The table lists 13 films that contain silicon together with their minimum direct gap and surface energy relative to the bulk and H2, as calculated with r2SCAN in VASP 6.6.1.

| crystal | crystal structure | film | minimum direct gap (eV) | surface energy against bulk and H2 (J/m²) |
|---|---|---|---|---|
| SiGe4(100) | C2/m | 11.5 Å, H-capped | 1.4 | 0.469 |
| SiGe5(010) | Imm2 | 6.1 Å, H-capped | 1.7 | 0.335 |
| SiGe3(11-20) | R3m | 6.0 Å, H-capped | 1.7 | 0.281 |
| SiGe(110) | zinc blende | 21.8 Å, H-capped | 1.0 | 0.275 |
| SiSn(10-10) | P-3m1 | 7.3 Å, H-capped | 1.2 | 0.273 |
| Si3Sn(110) | C2/m | 7.7 Å, H-capped | 2.6 | 0.264 |
| SiGe2(100) | C2/m | 11.9 Å, H-capped | 1.2 | 0.252 |
| Si2Ge3Sn(010) | Imm2 | 18.2 Å, H-capped | 0.7 | 0.242 |
| Si2GeSn(11-20) | P3m1 | 6.2 Å, H-capped | 2.7 | 0.201 |
| Si3GeSn2(100) | Imm2 | 6.1 Å, H-capped | 1.0 | 0.185 |
| Si4GeSn(010) | Imm2 | 6.0 Å, H-capped | 1.2 | 0.146 |
| Si5Sn(11-20) | P3m1 | 7.9 Å, H-capped | 1.4 | 0.071 |
| SiC(10-10) | wurtzite | 13.3 Å, H-capped | 3.4 | 0.009 |

Of the crystals in the table, SiGe4(100) has the highest surface energy relative to the bulk and H2, at 0.469 J/m², and SiC(10-10) the lowest, at 0.009 J/m². The minimum direct gap and the surface energy relative to the bulk and H2 don't seem to be connected in any clear way here. The mean surface energy relative to the bulk and H2 is 0.265 J/m² among the 9 crystals that contain germanium and 0.154 J/m² among those that don't.